**Calculated volume per atom and density for crystals of two elements**

What follows is a table of volume per atom and density for 10 crystals of two elements, computed with PBE in the unnamed code. The mean atomic mass is not a result of the calculations. It follows directly from the formula.

| crystal | volume per atom (Å³) | density (g/cm³) | mean atomic mass (u) |
|---|---|---|---|
| PbS5 (F-43m) | 37.4 | 2.7 | 61 |
| InP (Cm) | 26.5 | 4.6 | 73 |
| Zr3S2 (P-3m1) | 19.0 | 5.9 | 68 |
| AlCo4 (Pmmm) | 14.7 | 5.9 | 53 |
| Sn3Sb2 (P-3m1) | 31.5 | 6.3 | 120 |
| Zn8H (I-4m2) | 14.5 | 6.7 | 58 |
| Co2Si (P6_3/mmc) | 10.7 | 7.6 | 49 |
| CuMo4 (Pm-3m) | 17.7 | 8.4 | 89 |
| HfF2 (I4/mmm) | 12.8 | 9.3 | 72 |
| PtF2 (P-3m1) | 11.0 | 11.7 | 78 |

The volume per atom is largest for PbS5 (37.4 Å³) and smallest for Co2Si (10.7 Å³). There is a tendency for a higher density to go with a smaller volume per atom. It is a tendency, not a strict rule. Compare CuMo4 with Zn8H: the density is 8.4 g/cm³ for CuMo4 and 6.7 g/cm³ for Zn8H, so CuMo4 has the higher density. Even so, its volume per atom of 17.7 Å³ is larger than the 14.5 Å³ of Zn8H. You might expect the crystal with more room per atom to be less dense, but CuMo4 is the denser one. Its atoms average 89 u, compared with 58 u in Zn8H. As density is mean atomic mass divided by volume per atom, the higher mass is what tips the balance.